Comparison of formation energy and density of states near the Fermi level across crystals of space group P-3m1

Calculations with LAK in VASP were carried out for 12 crystals of space group P-3m1, and the resulting formation energy and density of states near the Fermi level are tabulated below. The mean atomic mass is included for reference. It is fixed by the formula and does not come from the calculations.

| crystal | mean atomic mass (u) | formation energy (eV/atom) | DOS within 0.2 eV of the Fermi level (states/eV per atom) |
|---|---|---|---|
| Al2SnC2 | 39 | 0.44 | 0.229 |
| Cu2Pt3 | 142 | 0.03 | 1.288 |
| TaMoC2 | 75 | -0.06 | 0.585 |
| Be2PbP2 | 57 | -0.12 | 0.118 |
| Al3Cu2 | 42 | -0.15 | 0.220 |
| HfW2C3 | 97 | -0.18 | 0.438 |
| Ni2RuSi6 | 43 | -0.20 | 0.240 |
| VMo3N4 | 49 | -0.62 | 0.416 |
| TiMo3N4 | 49 | -0.73 | 0.418 |
| Al3RhRu2 | 64 | -0.92 | 0.447 |
| Zr2RuN3 | 54 | -1.16 | 0.356 |
| Zr2HfN3 | 67 | -1.83 | 0.314 |

The density of states near the Fermi level ranges from 0.118 states/eV per atom for Be2PbP2 to 1.288 states/eV per atom for Cu2Pt3. Crystals with a higher mean atomic mass are generally found to have a higher density of states near the Fermi level as well, although the trend is not followed in every case. Exceptions do occur. For Be2PbP2, a mean atomic mass of 57 u is found together with a density of states near the Fermi level of 0.118 states/eV per atom, and for Ni2RuSi6, a mean atomic mass of 43 u together with a density of states near the Fermi level of 0.240 states/eV per atom. Thus Be2PbP2 has the higher mean atomic mass, but its density of states near the Fermi level is lower.